Table of elastic constant C11 and formation energy for crystals that contain indium

Elastic constant C11 and formation energy were calculated for 14 crystals that contain indium with rev-vdW-DF2 in CP2K 2026.2 and are collected below.

```
crystal    structure  C11 (GPa)  formation energy (eV/atom)
YAl2InN4       P-42m      188.4                      -1.053
ScInN2          P3m1      213.8                      -0.900
Sc3InC         Pm-3m      221.2                      -0.750
InS         P6_3/mmc       71.1                      -0.623
Ti3InC         Pm-3m      297.7                      -0.602
InSe             R3m       61.6                      -0.497
AlInTe2        P-6m2       58.9                      -0.357
Li2InAg        F-43m       53.5                      -0.281
Ta3InC         Pm-3m      203.8                      -0.036
InN         wurtzite      197.4                      -0.023
GaInN2          R-3m      223.3                       0.069
ZnIn2Ag      Heusler       43.8                       0.097
InBSbN          P3m1      155.3                       0.142
InIr3     Cu3Au type      325.4                       0.212
```

Range of elastic constant C11: from 43.8 GPa for ZnIn2Ag to 325.4 GPa for InIr3. In this set, formation energy does not follow elastic constant C11 in any clear way. Similar elastic constant C11, different formation energy: Sc3InC (221.2 GPa, -0.750 eV/atom) and GaInN2 (223.3 GPa, 0.069 eV/atom).